# Crystals that contain cadmium: calculated effective electron mass, effective hole mass and volume per atom

Calculated values of the effective electron mass, effective hole mass and volume per atom are reported here for 8 crystals that contain cadmium. All calculations were carried out in VASP at the PBE level.

| crystal | structure | electron mass (mₑ) | hole mass (mₑ) | volume per atom (Å³) |
|---|---|---|---|---|
| CdHgC2O6 | R-3 | 0.60 | 1.73 | 12.52 |
| Zn6CdO7 | Imm2 | 0.08 | 0.25 | 12.96 |
| Mg3CdO4 | P3m1 | 0.33 | 1.20 | 13.32 |
| Be3Cd3Se2S4 | P3m1 | 0.21 | 0.53 | 20.97 |
| MgZn4CdSe2S4 | C222 | 0.15 | 0.36 | 22.71 |
| Zn2Cd2HgSe4S | Cm | 0.05 | 0.11 | 26.52 |
| MgCd3Se2S2 | P3m1 | 0.13 | 0.37 | 27.20 |
| CdTe | wurtzite | 0.06 | 0.17 | 36.28 |

- Where the volume per atom is larger, the effective electron mass is mostly smaller.
- One exception is given by Be3Cd3Se2S4, whose volume per atom (20.97 Å³) is larger than that of Zn6CdO7 (12.96 Å³) while its effective electron mass (0.21 mₑ) is larger than that of Zn6CdO7 (0.08 mₑ).
- Among the crystals, 3 contain oxygen. Their mean volume per atom is 12.93 Å³, against 26.74 Å³ for the remainder.
- Of all entries, CdTe has the largest volume per atom, at 36.28 Å³, while CdHgC2O6 has the smallest, at 12.52 Å³.